Data set: effective hole masses of crystals that contain scandium

The data set covers 10 crystals that contain scandium. Their effective hole masses are computed values, from LDA calculations run in CP2K 2026.2. Mean atomic mass depends only on the formula, so it is listed as given rather than computed.

| crystal | mean atomic mass (u) | hole mass (mₑ) |
|---|---|---|
| YScAlInN4 (Cm) | 41.5 | 0.464 |
| ScGaO3 (P6_3/mmc) | 32.5 | 0.632 |
| YScGa2N4 (R-3m) | 41.2 | 0.688 |
| NaSc2FeO6 (R-3) | 26.5 | 3.008 |
| Sc2GaBN4 (Pm) | 28.3 | 1.101 |
| Sc4N3F3 (C2) | 27.9 | 2.296 |
| Sc2TeSeS (R3m) | 65.7 | 0.235 |
| ScZnAlO4 (R3m) | 28.8 | 1.738 |
| Sc3GaN4 (P-43m) | 32.6 | 2.262 |
| ScBi2SbSe6 (R3m) | 105.9 | 0.244 |

- As a rule, though not without exception, a larger effective hole mass is accompanied by a lower mean atomic mass in this set.
- One counter-example is Sc3GaN4, whose effective hole mass of 2.262 mₑ is larger than the 1.101 mₑ of Sc2GaBN4. Even so, its mean atomic mass is higher, at 32.6 u compared with 28.3 u.
- Of the crystals listed, Sc2TeSeS has the smallest effective hole mass (0.235 mₑ) and NaSc2FeO6 the largest (3.008 mₑ).